We ran PBEsol calculations in the unnamed plane-wave code on 8 point defects in crystals that contain potassium and collected their maximum atomic spin moment and gap between filled and empty levels in the table below.

```json
[
  {"crystal": "K2WO4", "crystal structure": "C2/m", "defect": "K vacancy (site 2 of 2), cell of 27 atoms", "max. spin moment of an atom (μB)": 0.10, "gap between filled and empty levels (eV)": 0.000},
  {"crystal": "RbKAs2F12", "crystal structure": "P-1", "defect": "Si-doped, cell of 32 atoms", "max. spin moment of an atom (μB)": 0.15, "gap between filled and empty levels (eV)": 0.101},
  {"crystal": "K2MgH4", "crystal structure": "I4/mmm", "defect": "12.5% O, +3.6% biaxial strain in the (001) plane", "max. spin moment of an atom (μB)": 0.15, "gap between filled and empty levels (eV)": 0.000},
  {"crystal": "CsKAs2F12", "crystal structure": "P-1", "defect": "25% Si", "max. spin moment of an atom (μB)": 0.16, "gap between filled and empty levels (eV)": 0.084},
  {"crystal": "K2MgZnF6", "crystal structure": "Fm-3m", "defect": "14.3% Tl", "max. spin moment of an atom (μB)": 0.18, "gap between filled and empty levels (eV)": 0.195},
  {"crystal": "K2CO3", "crystal structure": "C2/c", "defect": "25% B", "max. spin moment of an atom (μB)": 0.19, "gap between filled and empty levels (eV)": 0.000},
  {"crystal": "K2SeS2", "crystal structure": "Cmc2_1", "defect": "P-doped, cell of 30 atoms", "max. spin moment of an atom (μB)": 0.19, "gap between filled and empty levels (eV)": 0.482},
  {"crystal": "KLi4NbO5", "crystal structure": "P-1", "defect": "Li-on-Nb antisite, cell of 44 atoms", "max. spin moment of an atom (μB)": 0.68, "gap between filled and empty levels (eV)": 0.000}
]
```

Split the table in two: the 3 crystals that contain oxygen average 0.000 eV in gap between filled and empty levels, and the rest average 0.172 eV. Knowing the maximum atomic spin moment of a crystal here does not tell you much about its gap between filled and empty levels.